Here you find 11 films that contain oxygen with their minimum direct gap and electron affinity, all calculated with HSE06@PBE using GPAW. I took crystal structures that had already been relaxed with r2SCAN.

\begin{tabular}{lrrrr}
\hline
crystal & crystal structure & film & minimum direct gap (eV) & electron affinity (eV) \\
\hline
KClO3(11-20) & R3m & 17.1 Å & 6.869 & 0.764 \\
Li2SiO3(110) & Cmc2\_1 & 4.6 Å & 5.965 & 2.017 \\
SrWO4(001) & I4\_1/a & 8.9 Å & 6.244 & 2.190 \\
Na2HfZnO4(010) & C2/m & 7.8 Å & 3.388 & 2.208 \\
YNbO4(010) & Imm2 & 13.2 Å & 5.479 & 2.376 \\
HfO2(100) & Pca2\_1 & 5.2 Å & 5.936 & 2.684 \\
MgZn2O3(010) & Imm2 & 4.8 Å & 3.929 & 3.714 \\
AlInO3(11-20) & R3m & 9.7 Å & 3.015 & 3.976 \\
HfSnO4(100) & P2\_1/m & 11.3 Å & 3.798 & 4.438 \\
SnO2(001) & Fd-3m & 6.7 Å & 2.692 & 4.845 \\
HfGeO4(010) & Cmmm & 6.6 Å & 3.888 & 4.921 \\
\hline
\end{tabular}

- As a rule, where the electron affinity is larger, the minimum direct gap is smaller.
- Among the exceptions I count MgZn2O3(010) and Na2HfZnO4(010). Here the crystal with the larger electron affinity, MgZn2O3(010) (3.714 eV against 2.208 eV), has the larger minimum direct gap (3.929 eV against 3.388 eV).
- The electron affinity of SrWO4(001) (2.190 eV) is close to that of Na2HfZnO4(010) (2.208 eV). Their minimum direct gaps, 6.244 eV and 3.388 eV, differ clearly.
- No crystal in the table has a minimum direct gap above that of KClO3(11-20) (6.869 eV) or below that of SnO2(001) (2.692 eV).